Cadmium-doped crystals: distance to the site's neighbours and change in volume per atom

Here we collect calculated values of the distance to the site's neighbours and change in volume per atom for 8 cadmium-doped crystals. Every value comes from Stillinger-Weber calculations run in LAMMPS.

| crystal | crystal structure | defect | mean distance to neighbours (Å) | change in volume (%) |
|---|---|---|---|---|
| Zn4HgTe5 | I-4 | Cd-doped, cell of 40 atoms | 2.7787 | 0.026 |
| Hg3Te2S | P3m1 | Cd-doped, cell of 24 atoms | 2.7706 | 0.069 |
| Hg2TeS | P3m1 | Cd-doped, cell of 36 atoms | 2.6883 | 0.043 |
| Zn2TeSe | R3m | Cd-doped, cell of 28 atoms | 2.6719 | 1.270 |
| Zn4Te2SeS | P3m1 | Cd-doped, cell of 32 atoms | 2.6203 | 1.010 |
| Zn2SeS | R3m | Cd-doped, cell of 28 atoms | 2.5291 | 1.401 |
| Zn3SeS2 | P3m1 | Cd-doped, cell of 36 atoms | 2.5212 | 1.255 |
| ZnHgS2 | Cm | Cd-doped, cell of 36 atoms | 2.5198 | -0.071 |

Of the crystals listed, Cd-doped Zn2SeS has the largest change in volume per atom (1.401 %) and Cd-doped ZnHgS2 the smallest (-0.071 %). Sorting the crystals by change in volume per atom does not bring any clear order to the distance to the site's neighbours. The 4 crystals that contain selenium have a mean change in volume per atom of 1.234 %, the others a mean of 0.017 %.